Calculated formation energy and density of states near the Fermi level for crystals that contain ruthenium

We calculate the formation energy and density of states near the Fermi level of 10 crystals that contain ruthenium with r2SCAN in GPAW 26.7.0 and collect the values in the table below. The mean atomic mass does not come from the calculations. It follows from the formula. Calculations of this kind do not show whether all of these crystals can be made, and some of them exist only on paper.

| crystal | structure | formation energy (eV/atom) | mean atomic mass (u) | DOS within 0.2 eV of the Fermi level (states/eV per atom) |
|---|---|---|---|---|
| RhRu3 | Pmm2 | 0.008 | 101.53 | 0.871 |
| RuMoN2 | P6_3/mmc | −0.003 | 56.26 | 0.776 |
| Ru4AsP | P4mm | −0.126 | 85.03 | 1.001 |
| RuGe | NiAs type | −0.155 | 86.85 | 0.529 |
| TiIr3Ru3Mo | P4mm | −0.347 | 127.96 | 0.793 |
| Nb3RuCN2 | I4mm | −0.564 | 59.97 | 0.536 |
| Al5Ni3CuRu | P4mm | −0.614 | 47.56 | 0.305 |
| Al3CuRu2 | P4/mmm | −0.627 | 57.77 | 0.318 |
| V2IrRuO6 | R3 | −1.698 | 49.12 | 0.503 |
| Ba2NbRuO6 | Fm-3m | −2.675 | 56.46 | 0.319 |

In most pairs of crystals, the one with the higher formation energy also has the higher density of states near the Fermi level. Compare Al5Ni3CuRu with V2IrRuO6: Al5Ni3CuRu has the higher formation energy (−0.614 eV/atom versus −1.698 eV/atom) but the lower density of states near the Fermi level (0.305 states/eV per atom versus 0.503 states/eV per atom). The density of states near the Fermi level peaks at 1.001 states/eV per atom for Ru4AsP and bottoms out at 0.305 states/eV per atom for Al5Ni3CuRu.